UPET 0.3.1 was used to calculate maximum shift of a host atom, outward shift of the neighbours and defect formation energy at the PET-MAD-S 1.6 level for 11 hafnium vacancies, and the table reports the values obtained.

```
crystal	crystal structure	defect	max. shift of a host atom (Å)	mean outward shift of neighbours (Å)	defect formation energy (eV)
ZrHf2CN2	Imm2	Hf vacancy (site 1 of 2), cell of 29 atoms	0.148	0.120	3.8
Zr2Hf2CN2	R3m	Hf vacancy (6-fold site), cell of 27 atoms	0.118	0.115	4.9
ZrHf3C4	R-3m	Hf vacancy (site 1 of 2), cell of 31 atoms	0.082	0.077	9.5
HfWN2	P-6	Hf vacancy (6-fold site), cell of 35 atoms	0.159	0.056	3.6
HfTi3N4	Pmmm	Hf vacancy, cell of 31 atoms	0.107	0.024	3.1
HfTiN2	P4/mmm	Hf vacancy, cell of 31 atoms	0.100	0.024	2.8
HfTaC2	P-6m2	Hf vacancy, cell of 31 atoms	0.105	0.022	6.6
BaHfS3	cubic perovskite	Hf vacancy, cell of 39 atoms	0.198	0.013	9.4
HfCu2P2	P-3m1	Hf vacancy, cell of 29 atoms	0.051	0.002	3.6
Hf2V2SiGe	P4mm	Hf vacancy (13-fold site), cell of 23 atoms	0.061	-0.015	4.2
HfPtSi	Pnma	Hf vacancy, cell of 23 atoms	0.121	-0.026	3.5
```

The largest value of defect formation energy is found for the Hf vacancy in ZrHf3C4, the smallest for the Hf vacancy in HfTiN2. The two values are 9.5 eV and 2.8 eV. Sorting the entries by outward shift of the neighbours does not produce any recognizable order in defect formation energy. Averaged over the 5 crystals that contain nitrogen, the defect formation energy is 3.6 eV. Averaged over the rest, it is 6.1 eV.

Conditions: neutral defects. Reference for exchanged atoms: the pure elements.